### Volume per atom, elastic constant C44 and maximum zone-centre phonon frequency without LO shift of crystals of space group P4/mmm, calculated values

The table lists 14 crystals of space group P4/mmm. For each, the volume per atom, elastic constant C44 and maximum zone-centre phonon frequency without LO shift come from LDA calculations run in GPAW.

| crystal | volume per atom (Å³) | C44 (GPa) | max. phonon at Γ, no LO shift (cm⁻¹) |
|---|---|---|---|
| Pb2SeS | 26.2 | 18 | 98.47 |
| NiCu2Hg | 12.7 | 79 | 232.26 |
| HfTaC2 | 11.3 | 197 | 657.80 |
| Hg2Ir | 20.5 | 76 | 194.51 |
| NbW3 | 15.7 | 118 | 264.30 |
| Ga2NiRu | 12.4 | 94 | 250.63 |
| Al2CuRh | 12.8 | 112 | 378.36 |
| Al2CoRu | 12.0 | 138 | 394.89 |
| Mg3ZnSe4 | 19.1 | 46 | 250.50 |
| CuIr | 12.6 | 120 | 259.49 |
| CsPbBr2Cl | 36.9 | 4 | 149.32 |
| YScN2 | 12.5 | 147 | 537.46 |
| NiCu2Ag | 12.0 | 94 | 257.48 |
| Hg2Pd | 20.9 | 44 | 192.01 |

HfTaC2 has the highest elastic constant C44 in the table (197 GPa). The lowest elastic constant C44 belongs to CsPbBr2Cl (4 GPa). As a tendency, a higher elastic constant C44 goes with a higher maximum zone-centre phonon frequency without LO shift. Not every pair follows the tendency. CuIr has a higher elastic constant C44 than Al2CuRh (120 GPa against 112 GPa), yet its maximum zone-centre phonon frequency without LO shift of 259.49 cm⁻¹ is lower than the 378.36 cm⁻¹ of Al2CuRh.